**Comparing crystals that contain nitrogen by volume per atom and density**

Using PBEsol in VASP, we calculated the volume per atom and density of 11 crystals that contain nitrogen, and the results are collected in the table below. The mean atomic mass needs no calculation of this kind, as it follows from the formula alone.

```
crystal            mean atomic mass (u)  volume per atom (Å³)  density (g/cm³)
YSc5N6 (Pmmm)                     33.14                  11.7              4.7
Al3Ga2InP2N4 (Cm)                 37.77                  14.4              4.4
Y6AlInN8 (P-42m)                  49.21                  16.5              5.0
Zr4NbN5 (I4/mmm)                  52.78                  11.5              7.6
GaInN2 (Pmc2_1)                   53.14                  13.3              6.6
Zn4OsN4 (P-43m)                   56.42                  12.6              7.5
Zr2HfTiN4 (P2/m)                  58.10                  11.1              8.7
AuCSN (P6_3mc)                    63.76                  20.6              5.1
HfCrN2 (P-6m2)                    64.62                   9.8             11.0
LuGaN2 (P4/mmm)                   68.18                  11.6              9.8
TaWCN (R3m)                       97.70                  10.7             15.2
```

The density and the mean atomic mass move together for most of these crystals, a higher density generally coming with a higher mean atomic mass. The comparison of Zr4NbN5 with AuCSN goes against the trend. With 7.6 g/cm³ to 5.1 g/cm³, Zr4NbN5 has the higher density, but with 52.78 u to 63.76 u, its mean atomic mass is the lower of the two. The volume per atom explains why AuCSN falls behind Zr4NbN5 on density despite its heavier atoms. At 20.6 Å³ against 11.5 Å³, the extra room more than offsets the extra mass.